### Point defects in crystals that contain manganese: computed maximum atomic spin moment and density of states near the Fermi level

This memo covers 19 point defects in crystals that contain manganese. For each one the table gives maximum atomic spin moment and density of states near the Fermi level, as calculated with PBE in SIESTA. We did not relax the structures in this step. That had already been done with PBEsol.

| crystal | crystal structure | defect | max. spin moment of an atom (μB) | DOS within 0.4 eV of the Fermi level (states/eV per atom) |
|---|---|---|---|---|
| KMnAs | P4/nmm | K vacancy, cell of 23 atoms | 3.78 | 0.23 |
| Ba2MnFeO6 | P4/mmm | 8.33% F | 3.09 | 0.28 |
| MnB2 | P6/mmm | H interstitial, cell of 25 atoms | 2.32 | 0.28 |
| VMnO4 | Cmmm | 12.5% Ti | 2.69 | 0.35 |
| Nb4MnC2S4 | P2/m | 12.5% Br | 3.74 | 0.37 |
| MnS2 | Fd-3m | 25% Cr | 2.89 | 0.42 |
| Mn2Pt2SnSb | R3m | 12.5% Cr | 3.92 | 0.44 |
| MnCo2Ge | Heusler | 25% V | 3.05 | 0.47 |
| MnAlGe | P4/nmm | 25% Mg | 2.24 | 0.48 |
| MnS | rock salt | 6.25% Cr | 4.17 | 0.54 |
| MnO | rock salt | O interstitial, cell of 33 atoms | 4.32 | 0.56 |
| Mn2MoSi | Heusler | Mn-on-Si antisite, cell of 32 atoms | 1.73 | 0.57 |
| Ti2MnCo | Heusler | W-doped, cell of 32 atoms | 0.39 | 0.60 |
| CsMn2P2 | I4/mmm | K-doped, cell of 25 atoms | 1.79 | 0.64 |
| MnFe2Ni9 | P4/mmm | 11.1% Au | 3.50 | 0.69 |
| MnSi | P2_13 | 12.5% Zn | 1.61 | 0.72 |
| Mn2Co3Au3 | P-4m2 | 16.7% Ni | 3.68 | 0.75 |
| MnFeCo2Ni4 | Pmm2 | 25% Cu | 3.22 | 0.90 |
| MnCoNi6 | P4/mmm | Ni vacancy (next to 4 Co and 8 Ni), cell of 31 atoms | 3.37 | 1.13 |

The density of states near the Fermi level is highest for the Ni vacancy in MnCoNi6, at 1.13 states/eV per atom, and lowest for the K vacancy in KMnAs, at 0.23 states/eV per atom. There is no obvious pattern connecting density of states near the Fermi level with maximum atomic spin moment in the table. Crystals that contain nickel (3 of them) average 0.91 states/eV per atom in density of states near the Fermi level, compared with 0.48 states/eV per atom for the remainder.